**Computed density and mean nearest-neighbour distance across crystals of space group P4/mmm that contain oxygen**

Calculations with PET-OMat-S, carried out in UPET 0.3.1, give the density and mean nearest-neighbour distance of the 12 crystals of space group P4/mmm that contain oxygen listed below. As for the mean atomic mass, it follows from the formula rather than from the calculations.

| crystal | density (g/cm³) | mean atomic mass (u) | mean nearest-neighbour distance (Å) |
|---|---|---|---|
| LiCoO2 | 4.8 | 24 | 1.907 |
| Ba3ZrTi2O9 | 5.9 | 50 | 2.189 |
| Ca2MnCuO6 | 4.4 | 29 | 2.059 |
| SrTi2GeO6 | 4.9 | 35 | 2.113 |
| La2NiSnO6 | 7.0 | 55 | 2.142 |
| Ba2TaSnO6 | 7.4 | 67 | 2.234 |
| HfGeO4 | 8.5 | 53 | 2.138 |
| Sr2TaSnO6 | 6.7 | 57 | 2.203 |
| BaSrZrHfO6 | 6.7 | 59 | 2.255 |
| Sr2ZrCrO6 | 5.2 | 41 | 2.122 |
| Ba2TiRuO6 | 6.6 | 52 | 2.174 |
| Ba2ZrMnO6 | 6.2 | 52 | 2.187 |

The mean nearest-neighbour distance spans from 1.907 Å for LiCoO2 up to 2.255 Å for BaSrZrHfO6. A tendency can be seen for the mean atomic mass to be higher in crystals whose mean nearest-neighbour distance is larger. Ba3ZrTi2O9 and La2NiSnO6 run against this tendency: the mean nearest-neighbour distance of Ba3ZrTi2O9 is larger (2.189 Å against 2.142 Å), yet its mean atomic mass is lower (50 u against 55 u).